### Results for crystals that contain barium: band gap and effective electron mass

The values below were calculated, not measured. They cover band gap and effective electron mass for 7 crystals that contain barium and were obtained with PBEsol in GPAW. The mean atomic mass came from the formula, not from the calculations.

```
crystal              mean atomic mass (u)  band gap (eV)  electron mass (mₑ)
Ba2NiPtO6 (P3m1)                    62.44            0.8                2.13
BaZrSnPbO6 (Pmmm)                   65.05            3.2                0.45
BaSrHf2O6 (Cmmm)                    67.79            3.5                0.47
Ba4I3ClF4 (I4mm)                    86.79            4.1                0.49
BaSrO4 (Amm2)                       48.16            2.4                1.01
Ba2Zr3HfSn2O12 (Cm)                 57.81            2.8                0.78
BaTiAl2O6 (P2_1/m)                  33.52            1.7                0.98
```

Where the effective electron mass was larger, the band gap was mostly smaller. Against this tendency, Ba4I3ClF4 had a larger effective electron mass than BaZrSnPbO6 (0.49 mₑ and 0.45 mₑ) but a larger band gap (4.1 eV and 3.2 eV). In band gap, the table spanned 0.8 eV (Ba2NiPtO6) to 4.1 eV (Ba4I3ClF4).